Distance to the site's neighbours and substitution energy of indium-doped crystals

Calculations with MACE-MPA-0 in MACE give the distance to the site's neighbours and substitution energy of the 10 indium-doped crystals shown in the table.

| crystal | crystal structure | defect | mean distance to neighbours (Å) | substitution energy (eV) |
|---|---|---|---|---|
| Si2Ge3Sn5 | R3m | In-doped, cell of 30 atoms | 2.781 | 0.18 |
| HfSn3O8 | P2/m | In-doped, cell of 24 atoms | 2.169 | 1.67 |
| TaSn3Se8 | – | In-doped, sheet, cell of 24 atoms | 2.807 | -0.08 |
| Zr10Sn7 | P-31m | In-doped, cell of 34 atoms | 2.844 | 0.70 |
| ZnGa2Se4 | I-4 | In-doped, +3% biaxial strain in the (001) plane, cell of 35 atoms | 2.660 | 0.26 |
| Si5Sn | I-4m2 | In-doped, cell of 30 atoms | 2.567 | 0.32 |
| MgS | P6_3mc | In-doped, cell of 32 atoms | 2.535 | 2.13 |
| Sc2GaN3 | P-3m1 | In-doped, cell of 24 atoms | 2.293 | 4.56 |
| PdIr2 | I4/mmm | In-doped, −0.8% biaxial strain in the (001) plane, cell of 27 atoms | 2.759 | -0.14 |
| ZnCd3Se2S2 | Pm | In-doped, cell of 32 atoms | 2.584 | 0.51 |

The largest distance to the site's neighbours in the table belongs to In-doped Zr10Sn7, with 2.844 Å. The smallest belongs to In-doped HfSn3O8, with 2.169 Å. The distance to the site's neighbours and the substitution energy tend to run in opposite directions: where the distance to the site's neighbours is larger, the substitution energy is usually lower. An exception: In-doped Zr10Sn7 has a larger distance to the site's neighbours than In-doped ZnGa2Se4 (2.844 Å and 2.660 Å), but the substitution energy of In-doped Zr10Sn7, 0.70 eV, is higher than that of In-doped ZnGa2Se4, 0.26 eV. All defects are taken as neutral. Their energies are given for exchange of atoms with the pure elements.